# Calculated density of states near the Fermi level, Fermi velocity and maximum atomic spin moment for crystals that contain iron

Using the unnamed code with PBEsol, the density of states near the Fermi level, Fermi velocity and maximum atomic spin moment were calculated for 9 crystals that contain iron. The table shows the results.

| crystal | DOS within 0.2 eV of the Fermi level (states/eV per atom) | mean Fermi velocity (×10⁵ m/s) | max. spin moment of an atom (μB) |
|---|---|---|---|
| FeCo3 (P-6m2) | 1.11 | 2.6 | 2.10 |
| CrAlFe2 (Heusler) | 1.03 | 1.3 | 0.90 |
| FeNi (C2/m) | 0.93 | 2.7 | 2.51 |
| ZnFe3 (Cu3Au type) | 0.93 | 2.8 | 2.26 |
| FePd3 (Cu3Au type) | 0.90 | 3.0 | 3.30 |
| Fe2Ni (Immm) | 0.83 | 3.1 | 2.52 |
| CrFeCoGe (F-43m) | 0.73 | 1.4 | 1.66 |
| Fe3Co (P4/mmm) | 0.67 | 3.0 | 2.57 |
| Fe2IrSn (F-43m) | 0.56 | 3.7 | 2.91 |

At the top of the range of maximum atomic spin moment is FePd3 with 3.30 μB. At the bottom is CrAlFe2 with 0.90 μB. A higher Fermi velocity mostly goes with a larger maximum atomic spin moment in this table. Against this tendency, Fe2Ni has a higher Fermi velocity than FePd3 (3.1 ×10⁵ m/s against 3.0 ×10⁵ m/s) and still a smaller maximum atomic spin moment (2.52 μB against 3.30 μB).